The table gives calculated minimum direct gap, maximum zone-centre phonon frequency without LO shift and mean nearest-neighbour distance for 7 crystals of three elements. The calculations were done in Quantum ESPRESSO at the PBE level. We did not need any calculation for the mean atomic mass, because it comes straight from the formula.

```
crystal  structure  mean atomic mass (u)  minimum direct gap (eV)  max. phonon at Γ, no LO shift (cm⁻¹)  mean nearest-neighbour distance (Å)
Sc2AlN3     I4/mmm                 26.49                      0.4                                 698.9                               2.1030
ZrHfS4       I-4m2                 66.33                      1.1                                 319.8                               2.5402
TiGeO4        Cmmm                 30.75                      1.2                                 773.1                               1.9286
PbSb2O6      P-31m                 60.75                      2.3                                 608.4                               2.0942
Na3SI        Pm-3m                 45.59                      2.5                                 304.0                               2.8867
PH4F        P6_3mc                  9.00                      5.6                                2173.1                               1.4965
CaClF       P4/nmm                 31.51                      5.7                                 327.1                               2.5732
```

Of all the crystals in the table, PH4F has the highest maximum zone-centre phonon frequency without LO shift (2173.1 cm⁻¹) and Na3SI the lowest (304.0 cm⁻¹). In general, the maximum zone-centre phonon frequency without LO shift goes down as the mean nearest-neighbour distance goes up, although not in every case. One case that goes against this is Sc2AlN3 compared with PbSb2O6. With a mean nearest-neighbour distance of 2.1030 Å against 2.0942 Å, Sc2AlN3 has the larger mean nearest-neighbour distance, but its maximum zone-centre phonon frequency without LO shift of 698.9 cm⁻¹ is higher than the 608.4 cm⁻¹ of PbSb2O6.